## Crystals of space group I-4m2: Poisson's ratio and minimum direct gap

7 crystals of space group I-4m2 with their Poisson's ratio and minimum direct gap, calculated with r2SCAN+rVV10 in VASP.

\begin{tabular}{lrr}
\hline
crystal & Poisson's ratio & minimum direct gap (eV) \\
\hline
Ga3As2P & 0.24 & 1.415 \\
Al3As2P & 0.26 & 2.131 \\
Al3SbAs2 & 0.27 & 1.575 \\
In3As2P & 0.29 & 0.406 \\
ZrGeO4 & 0.36 & 3.979 \\
ZrSiO4 & 0.36 & 3.801 \\
ZrHfO4 & 0.40 & 4.849 \\
\hline
\end{tabular}

- Mostly, a crystal with a larger minimum direct gap also has a higher Poisson's ratio.
- Against the trend, Al3As2P has a larger minimum direct gap than In3As2P, 2.131 eV against 0.406 eV, while its Poisson's ratio of 0.26 is lower than the 0.29 of In3As2P.
- Poisson's ratio is highest for ZrHfO4 (0.40) and lowest for Ga3As2P (0.24).
- Mean Poisson's ratio: 0.37 for the 3 crystals that contain oxygen, 0.27 for the rest.